I have now computed minimum direct gaps for 6 crystals with the rock-salt structure with PBE+SOC, running GPAW 26.7.0, and the results are collected in the following table. Before these calculations, the structures had been relaxed with PBEsol. Unlike the other columns, the mean atomic mass needs no calculation beyond the formula.

\begin{tabular}{lrr}
\hline
crystal & minimum direct gap (eV) & mean atomic mass (u) \\
\hline
SrO & 3.39 & 51.8 \\
SrS & 2.88 & 59.8 \\
AgCl & 3.16 & 71.7 \\
SrSe & 2.62 & 83.3 \\
SrTe & 2.16 & 107.6 \\
BaSe & 1.90 & 108.2 \\
\hline
\end{tabular}

I see a general tendency for a higher mean atomic mass to go with a smaller minimum direct gap. The trend does not hold for AgCl and SrS. Although the mean atomic mass of AgCl is higher (71.7 u compared with 59.8 u), its minimum direct gap of 3.16 eV is larger than the 2.88 eV of SrS. For the series SrO 3.39 eV, SrS 2.88 eV, SrSe 2.62 eV, SrTe 2.16 eV, in which a single element moves down its group, each step gives a smaller value of minimum direct gap. I find the largest minimum direct gap for SrO, at 3.39 eV, and the smallest minimum direct gap for BaSe, at 1.90 eV.